Crystals that contain titanium: longitudinal speed of sound, volume per atom and maximum zone-centre phonon frequency without LO shift

Using SevenNet-0 in SevenNet, we calculated the longitudinal speed of sound, volume per atom and maximum zone-centre phonon frequency without LO shift of 20 crystals that contain titanium, and the results are listed below.

| crystal | longitudinal speed of sound (km/s) | volume per atom (Å³) | max. phonon at Γ, no LO shift (cm⁻¹) |
|---|---|---|---|
| HfTiSe4 (Pc) | 3.8 | 23.16 | 230 |
| TiAl2Ag (P4/mmm) | 4.8 | 16.60 | 278 |
| Ti2AlCu (P3m1) | 5.2 | 15.82 | 232 |
| Ti2CuMo9 (C2/m) | 5.3 | 15.52 | 221 |
| HfTiSi4 (P2/c) | 5.8 | 15.12 | 324 |
| TiWSi2Ge2 (F222) | 5.5 | 14.76 | 299 |
| TiNiWMo (F-43m) | 5.1 | 14.63 | 192 |
| Hf2TiVO8 (Cm) | 6.0 | 13.52 | 782 |
| TiAlCoRu (F-43m) | 6.3 | 13.42 | 273 |
| Sc2TiBiO6 (R3) | 5.8 | 12.76 | 550 |
| Ti2V2Mn2FeCo (P4mm) | 6.0 | 12.39 | 325 |
| Ti2MnSnO6 (R3) | 5.9 | 12.19 | 640 |
| Ti2Mo2SiC3 (P6_3/mmc) | 6.9 | 11.76 | 583 |
| TiGeO3 (cubic perovskite) | 8.2 | 11.67 | 531 |
| TiSiC2 (P6_3mc) | 8.8 | 11.60 | 742 |
| TiCrC (P3m1) | 6.6 | 11.51 | 602 |
| HfTiRuN3 (Imm2) | 5.7 | 10.93 | 536 |
| TiTaCN (P-6m2) | 6.2 | 10.81 | 626 |
| TiV3O8 (P2/m) | 8.4 | 10.41 | 703 |
| HfTiCrN3 (Imm2) | 6.6 | 10.21 | 506 |

There is a general tendency for the longitudinal speed of sound to be lower in crystals whose volume per atom is larger. Exceptions exist. Take TiAlCoRu: its volume per atom, 13.42 Å³, is larger than that of HfTiRuN3, 10.93 Å³. Yet its longitudinal speed of sound, 6.3 km/s, is higher than that of HfTiRuN3, 5.7 km/s.

For longitudinal speed of sound, the extremes are TiSiC2 (8.8 km/s), with the highest value, and HfTiSe4 (3.8 km/s), with the lowest value. A similar volume per atom does not guarantee a similar longitudinal speed of sound. For TiSiC2 the values are 11.60 Å³ and 8.8 km/s, for TiCrC they are 11.51 Å³ and 6.6 km/s.